The Poisson's ratio, heat capacity at 300 K, Grüneisen parameter and linear thermal expansion coefficient at 300 K of 12 crystals of space group P-3m1 fill the table below. None of these numbers is measured. UPET computes them all with PET-OMAD-S.

```
crystal,Poisson's ratio,isobaric heat capacity at 300 K (J/(K·mol of atoms)),Grüneisen parameter at 300 K,linear thermal expansion at 300 K (×10⁻⁶/K)
Ca3TlCd2,0.247,24.93,1.44,20.25
Al3Co2Rh,0.273,22.14,1.75,9.62
SrCd2P2,0.257,23.90,1.33,12.57
SrCd2Sb2,0.326,25.01,1.52,17.13
SrCd2As2,0.266,24.66,1.40,14.84
SrIn2H2,0.248,19.34,0.84,13.38
Sc3Au2Pt,0.342,24.72,2.41,14.63
La2SeO2,0.280,23.18,1.44,11.35
Y3CuAu2,0.328,24.99,1.84,13.58
Cd3TeSe2,0.325,25.64,2.37,21.78
LiMg2Ag3,0.357,24.30,1.99,25.11
Y3MgTl2,0.298,24.77,1.65,15.43
```

Crystals with a higher Poisson's ratio mostly have a larger Grüneisen parameter as well. The trend does not hold for SrCd2P2 and Ca3TlCd2. The Poisson's ratio of SrCd2P2 (0.257) exceeds that of Ca3TlCd2 (0.247), while the Grüneisen parameter of SrCd2P2 (1.33) is smaller than the 1.44 of Ca3TlCd2. With a Poisson's ratio of 0.326 against 0.325, SrCd2Sb2 and Cd3TeSe2 look alike, yet their Grüneisen parameters differ clearly: 1.52 for SrCd2Sb2, 2.37 for Cd3TeSe2.